The table lists the band gaps of 10 crystals that contain indium, calculated with HSE06+D3(BJ) in the unnamed code. The crystal structures used here had previously been relaxed with PBEsol. The mean atomic mass is not a result of the calculations but follows directly from the chemical formula. Calculations of this kind do not show whether all of these crystals can be made, and some of them exist only on paper.

| crystal | structure | band gap (eV) | mean atomic mass (u) |
|---|---|---|---|
| Al5InN6 | P31m | 4.37 | 28 |
| Al3InN4 | C2/m | 4.41 | 31 |
| Sc4InN5 | C2/m | 1.78 | 36 |
| YScAlInO6 | R3 | 5.08 | 37 |
| Sc3InN4 | R-3m | 1.72 | 38 |
| YSc3InN5 | I4mm | 1.18 | 41 |
| ScInN2 | P3m1 | 2.20 | 47 |
| GaIn2As3 | P3m1 | 0.41 | 87 |
| In5SbAs2P2 | Imm2 | 0.55 | 91 |
| InSe | Pnnm | 0.90 | 97 |

Mean atomic mass and band gap are negatively correlated in this set: crystals whose mean atomic mass is higher mostly have a smaller band gap. This does not apply to every pair. YScAlInO6 has a higher mean atomic mass than Al5InN6 (37 u and 28 u) and nevertheless a larger band gap (5.08 eV and 4.37 eV).